## Computed shear modulus, minimum optical phonon frequency, density and elastic constant C12 of crystals that contain silver

The table below lists the shear modulus, minimum optical phonon frequency, density and elastic constant C12 of 8 crystals that contain silver, all calculated with r2SCAN in the unnamed plane-wave code.

| crystal | shear modulus (GPa) | min. optical phonon at Γ (cm⁻¹) | density (g/cm³) | C12 (GPa) |
|---|---|---|---|---|
| TiGa2Ag (P-6m2) | 57.10 | 77.7 | 7.493 | 66 |
| CuAgSn (half-Heusler) | 23.41 | 116.4 | 8.392 | 73 |
| TiAlAg (I4mm) | 63.10 | 130.3 | 6.221 | 77 |
| Al3CuAg (P3m1) | 39.75 | 95.8 | 5.214 | 85 |
| Ag3Au (Cu3Au type) | 30.23 | 96.0 | 12.490 | 104 |
| AgMo3 (P4/mmm) | 68.22 | 141.0 | 10.198 | 161 |
| AgRhIr2 (P3m1) | 102.24 | 64.0 | 16.742 | 171 |
| AgPt2Ru (P3m1) | 66.34 | 38.0 | 16.229 | 173 |

The highest elastic constant C12 in the table belongs to AgPt2Ru, at 173 GPa, and the lowest to TiGa2Ag, at 66 GPa. As a rule, though not a strict one, the crystals with a higher density are also those with a higher elastic constant C12. One exception is TiGa2Ag compared with Al3CuAg. Although the density of TiGa2Ag is higher, at 7.493 g/cm³ against 5.214 g/cm³, its elastic constant C12 of 66 GPa is lower than the 85 GPa of Al3CuAg.